**Calculated density, mean nearest-neighbour distance and minimum direct gap of crystals of four elements**

Listed are 14 crystals of four elements and their density, mean nearest-neighbour distance and minimum direct gap. The calculations used PBE and were carried out in VASP. The mean atomic mass comes from the formula alone, not from the calculations.

```json
[
  {"crystal": "NaNb2HO6", "structure": "R3", "density (g/cm³)": 4.14, "mean nearest-neighbour distance (Å)": 1.7830, "mean atomic mass (u)": 30.6, "minimum direct gap (eV)": 2.91},
  {"crystal": "Y2GaBN4", "structure": "Pm", "density (g/cm³)": 5.33, "mean nearest-neighbour distance (Å)": 1.8198, "mean atomic mass (u)": 39.3, "minimum direct gap (eV)": 1.99},
  {"crystal": "Li2TaAsO6", "structure": "P4/m", "density (g/cm³)": 5.78, "mean nearest-neighbour distance (Å)": 1.9683, "mean atomic mass (u)": 36.6, "minimum direct gap (eV)": 1.52},
  {"crystal": "Li4PdPtF12", "structure": "R-3m", "density (g/cm³)": 3.60, "mean nearest-neighbour distance (Å)": 1.9715, "mean atomic mass (u)": 31.0, "minimum direct gap (eV)": 1.64},
  {"crystal": "Sc2AlInN4", "structure": "P-4m2", "density (g/cm³)": 4.29, "mean nearest-neighbour distance (Å)": 2.0572, "mean atomic mass (u)": 36.0, "minimum direct gap (eV)": 1.70},
  {"crystal": "Mg2ZnCdO4", "structure": "P4mm", "density (g/cm³)": 5.46, "mean nearest-neighbour distance (Å)": 2.1058, "mean atomic mass (u)": 36.3, "minimum direct gap (eV)": 1.73},
  {"crystal": "YScGa2N4", "structure": "R3m", "density (g/cm³)": 5.96, "mean nearest-neighbour distance (Å)": 2.2321, "mean atomic mass (u)": 41.2, "minimum direct gap (eV)": 1.16},
  {"crystal": "LaLuY2O6", "structure": "Cm", "density (g/cm³)": 6.73, "mean nearest-neighbour distance (Å)": 2.2414, "mean atomic mass (u)": 58.8, "minimum direct gap (eV)": 3.75},
  {"crystal": "Rb2NaYF6", "structure": "Fm-3m", "density (g/cm³)": 3.62, "mean nearest-neighbour distance (Å)": 2.3922, "mean atomic mass (u)": 39.7, "minimum direct gap (eV)": 6.49},
  {"crystal": "LuAl2GaS6", "structure": "R3", "density (g/cm³)": 4.19, "mean nearest-neighbour distance (Å)": 2.4228, "mean atomic mass (u)": 49.1, "minimum direct gap (eV)": 1.84},
  {"crystal": "Al3Ga2InSb6", "structure": "P31m", "density (g/cm³)": 4.75, "mean nearest-neighbour distance (Å)": 2.7054, "mean atomic mass (u)": 88.8, "minimum direct gap (eV)": 0.19},
  {"crystal": "Li3LaSbP", "structure": "P3m1", "density (g/cm³)": 4.23, "mean nearest-neighbour distance (Å)": 2.7180, "mean atomic mass (u)": 52.1, "minimum direct gap (eV)": 0.99},
  {"crystal": "Mg3ZnHg2Te6", "structure": "P3m1", "density (g/cm³)": 5.24, "mean nearest-neighbour distance (Å)": 2.7986, "mean atomic mass (u)": 108.8, "minimum direct gap (eV)": 0.44},
  {"crystal": "Cs2Na2PBr", "structure": "P4mm", "density (g/cm³)": 3.18, "mean nearest-neighbour distance (Å)": 3.2135, "mean atomic mass (u)": 70.4, "minimum direct gap (eV)": 0.42}
]
```

The mean nearest-neighbour distance ranges from 1.7830 Å for NaNb2HO6 to 3.2135 Å for Cs2Na2PBr. In most pairs of crystals, the one with the larger mean nearest-neighbour distance also has the higher mean atomic mass. Compare Sc2AlInN4 with Y2GaBN4. With 2.0572 Å against 1.8198 Å, Sc2AlInN4 has the larger mean nearest-neighbour distance. Its mean atomic mass, however, is lower, at 36.0 u against 39.3 u. LuAl2GaS6 and LaLuY2O6 also go against the tendency. LuAl2GaS6 has the larger mean nearest-neighbour distance (2.4228 Å against 2.2414 Å), yet its mean atomic mass is lower than that of LaLuY2O6: 49.1 u against 58.8 u. Compare Al3Ga2InSb6 and Li3LaSbP. Their mean nearest-neighbour distances nearly match at 2.7054 Å and 2.7180 Å, while their mean atomic masses are 88.8 u and 52.1 u.

With PBE, volumes are usually a little too large, which makes densities a little too low. Calculations of this kind do not show whether all of these crystals can be made. Some of them exist only on paper.